Below are the volume per atom, formation energy and density of 6 crystals of two elements. None of these numbers comes from experiment. They were all calculated in the unnamed plane-wave code at the PBEsol level.

```
crystal    structure  volume per atom (Å³)  formation energy (eV/atom)  density (g/cm³)
PbTe     zinc blende                  46.8                       -0.08              5.9
Na3Bi       P6_3/mmc                  30.6                       -0.39              3.8
PbSe            Cmcm                  27.6                       -0.49              8.6
FeSi2         P4/mmm                  12.2                       -0.51              5.1
CsCl       rock salt                  41.0                       -2.02              3.4
V2O5            C2/m                  12.7                       -2.19              3.4
```

For PbTe the formation energy is -0.08 eV/atom. No crystal in the table goes above that. For V2O5 it is -2.19 eV/atom, and none goes below. The formation energy and the density tend to rise together in this table. A crystal with a higher formation energy will most often have a higher density. A few may break the pattern. The trend does not hold for every pair. Compare PbTe with PbSe. The formation energy of PbTe is -0.08 eV/atom, that of PbSe is -0.49 eV/atom. But the density of PbTe is lower, at 5.9 g/cm³ against 8.6 g/cm³.